Bulk modulus, longitudinal speed of sound and mean nearest-neighbour distance of crystals of space group Immm

All bulk modulus, longitudinal speed of sound and mean nearest-neighbour distance values in the following table come from SevenNet-0 calculations in SevenNet 0.13.0. The table covers 11 crystals of space group Immm.

\begin{tabular}{lrrr}
\hline
crystal & bulk modulus (GPa) & longitudinal speed of sound (km/s) & mean nearest-neighbour distance (Å) \\
\hline
Sc4InN5 & 189 & 7.87 & 2.249 \\
Sc4AlN5 & 212 & 9.27 & 2.172 \\
Ti4CrN5 & 278 & 8.81 & 2.081 \\
Y2TaP3O & 107 & 5.33 & 2.422 \\
Nb3VO8 & 168 & 6.79 & 2.031 \\
Hf3C2N & 251 & 5.78 & 2.295 \\
YZrB4 & 194 & 7.89 & 2.109 \\
Mn5CoSn6 & 81 & 4.16 & 2.683 \\
Sc4GaN5 & 206 & 8.66 & 2.204 \\
ZrTi2RuO8 & 202 & 7.67 & 1.993 \\
HfSi2GeO8 & 254 & 8.22 & 1.842 \\
\hline
\end{tabular}

No crystal in the table has a bulk modulus above that of Ti4CrN5 (278 GPa) or below that of Mn5CoSn6 (81 GPa). Crystals with a higher longitudinal speed of sound mostly have a higher bulk modulus as well. Among the exceptions I count YZrB4 and Hf3C2N. Here the crystal with the higher longitudinal speed of sound, YZrB4 (7.89 km/s against 5.78 km/s), has the lower bulk modulus (194 GPa against 251 GPa). Take the series Sc4AlN5 212 GPa, Sc4GaN5 206 GPa, Sc4InN5 189 GPa. One element goes down its group step by step, and each step lowers the bulk modulus. The 5 crystals that contain nitrogen have a mean bulk modulus of 227 GPa. For the others the mean is 168 GPa.